My calculations with SevenNet-l3i5 in SevenNet gave the mean nearest-neighbour distance and surface energy of the 8 films that contain copper shown in the table.

| crystal | crystal structure | film | mean nearest-neighbour distance (Å) | surface energy (J/m²) |
|---|---|---|---|---|
| Al6Ni5Cu(010) | Cmmm | 12.2 Å | 2.476 | 1.53 |
| CoCu2(001) | I4/mmm | 22.5 Å | 2.470 | 1.30 |
| ZrCuSiAs(100) | P4/nmm | 3.6 Å | 2.496 | 1.26 |
| CoNiCu4(11-20) | R-3m | 5.7 Å | 2.332 | 1.21 |
| InCuAu(001) | Cmcm | 4.5 Å | 2.741 | 0.74 |
| Sr2CuO3(001) | Immm | 6.3 Å | 2.166 | 0.60 |
| Ba2CuO3(010) | Immm | 8.2 Å | 2.162 | 0.59 |
| CuAuSn2(11-20) | P-3m1 | 4.2 Å | 2.624 | 0.57 |

The surface energy and the mean nearest-neighbour distance do not seem to be related in any clear way here. At the top of the range for surface energy is Al6Ni5Cu(010) with 1.53 J/m², and at the bottom is CuAuSn2(11-20) with 0.57 J/m².